Each row of the table is one of 9 films that contain silicon. The columns hold ionisation energy, minimum direct gap and electron affinity, and these were computed in VASP with PBE. Before these calculations, each structure had been relaxed with PBEsol.

\begin{tabular}{lrrrrr}
\hline
crystal & crystal structure & film & ionisation energy (eV) & minimum direct gap (eV) & electron affinity (eV) \\
\hline
SrSiN2(010) & P2\_1/c & 10.9 Å & 3.61 & 2.16 & 1.5 \\
Si6Sb2N4O3(010) & – & 8 Å, Sb at the surface & 4.13 & 1.40 & 2.7 \\
ZnSiN2(11-20) & R-3m & 7.1 Å & 4.52 & 0.23 & 4.3 \\
SiGe5(100) & Imm2 & 6.0 Å, H-capped & 4.61 & 1.48 & 3.2 \\
Si3Ge(100) & Fmm2 & 9.7 Å, H-capped & 4.66 & 1.11 & 3.7 \\
Si2Ge(11-20) & P-3m1 & 7.8 Å, H-capped & 4.66 & 1.20 & 3.5 \\
SiGe3(10-10) & P6\_3mc & 3.4 Å, H-capped & 4.87 & 1.76 & 3.1 \\
ZnSiP2(11-20) & R3m & 7.5 Å & 5.30 & 0.89 & 4.8 \\
Si2N2O(010) & – & 8 Å, N at the surface & 6.54 & 3.14 & 3.5 \\
\hline
\end{tabular}

The minimum direct gap is largest for Si2N2O(010) (3.14 eV) and smallest for ZnSiN2(11-20) (0.23 eV). Most crystals with a larger electron affinity have a smaller minimum direct gap. This is a tendency, not a strict rule. Si2N2O(010) and Si6Sb2N4O3(010) go against this tendency. Si2N2O(010) has the larger electron affinity of the two (3.5 eV and 2.7 eV), but its minimum direct gap of 3.14 eV is larger than that of Si6Sb2N4O3(010), which is 1.40 eV.